The table lists the band gap and effective electron mass of 6 crystals of three elements. The values were calculated with r2SCAN in GPAW. The crystal structures had been relaxed with PBE before these calculations. The mean atomic mass comes from the formula alone, not from the calculations.

| crystal | structure | band gap (eV) | mean atomic mass (u) | electron mass (mₑ) |
|---|---|---|---|---|
| MgGeN2 | P3m1 | 0.445 | 31 | 0.1 |
| Al6AsP5 | P31m | 2.263 | 33 | 0.3 |
| Zn3CdO4 | P-43m | 0.685 | 47 | 0.1 |
| SnTeO4 | Cmmm | 0.754 | 52 | 0.4 |
| CsMgCl3 | P6_3/mmc | 5.886 | 53 | 0.4 |
| CaHfO3 | cubic perovskite | 4.236 | 53 | 0.5 |

Crystals with a higher mean atomic mass mostly have a larger band gap as well. Compare Zn3CdO4 and Al6AsP5. The mean atomic mass is 47 u for Zn3CdO4 and 33 u for Al6AsP5. The band gap is 0.685 eV for Zn3CdO4 and 2.263 eV for Al6AsP5. So Zn3CdO4 has the higher mean atomic mass but the smaller band gap.